I calculated the Poisson's ratio, shear modulus and elastic constant C44 of 8 crystals that contain oxygen with CHGNet 0.3.0, using the chgnet package, and the values are collected in the table below.

```
crystal                    Poisson's ratio  shear modulus (GPa)  C44 (GPa)
WSi3Pb3O12 (R3)                     0.4150                  7.9       17.6
Ga2O3 (R-3)                         0.3022                 62.0       45.9
SrRuO3 (cubic perovskite)           0.3699                 44.3       40.2
CrReO6 (P4/mmm)                     0.2777                 80.2       42.2
MoO3 (P4/nmm)                       0.2834                 48.3       24.6
NaSbO3 (R-3)                        0.3217                 24.9       16.3
KSbO3 (R-3)                         0.3256                 27.4       23.2
Al2O3 (R-3)                         0.2528                 97.4       70.4
```

I get the highest shear modulus for Al2O3 (97.4 GPa) and the lowest shear modulus for WSi3Pb3O12 (7.9 GPa). I see a general trend: a higher shear modulus usually comes with a higher elastic constant C44. I'd point out CrReO6 and Ga2O3 as a counterexample. CrReO6 has a shear modulus of 80.2 GPa and Ga2O3 one of 62.0 GPa, while their elastic constants C44 are 42.2 GPa and 45.9 GPa, so the elastic constant C44 of CrReO6 is lower.